Computed density, mean nearest-neighbour distance and effective hole mass of crystals of space group P-6m2

We calculated the density, mean nearest-neighbour distance and effective hole mass of 6 crystals of space group P-6m2 with rev-vdW-DF2, using VASP, and the results are collected in the table. The mean atomic mass in the table is taken from the formula rather than from the calculations.

```
crystal   density (g/cm³)  mean nearest-neighbour distance (Å)  hole mass (mₑ)  mean atomic mass (u)
MoTeSe                7.3                                 2.64            0.98                   101
Al2TeSe               3.8                                 2.56            0.33                    65
AlGaB2N4              3.1                                 1.68            0.54                    22
AlB5P3N3              2.3                                 1.74            0.20                    18
Ge3SnI8               4.7                                 3.10            1.13                   113
MoSeS                 6.0                                 2.48            0.85                    69
```

Of all the crystals listed, Ge3SnI8 has the largest mean nearest-neighbour distance (3.10 Å) and AlGaB2N4 the smallest (1.68 Å). On the whole, crystals with a higher mean atomic mass also have a larger mean nearest-neighbour distance, though the pattern is not without exceptions. One exception is AlGaB2N4 compared with AlB5P3N3. Although the mean atomic mass of AlGaB2N4 is higher, at 22 u against 18 u, its mean nearest-neighbour distance of 1.68 Å is smaller than the 1.74 Å of AlB5P3N3.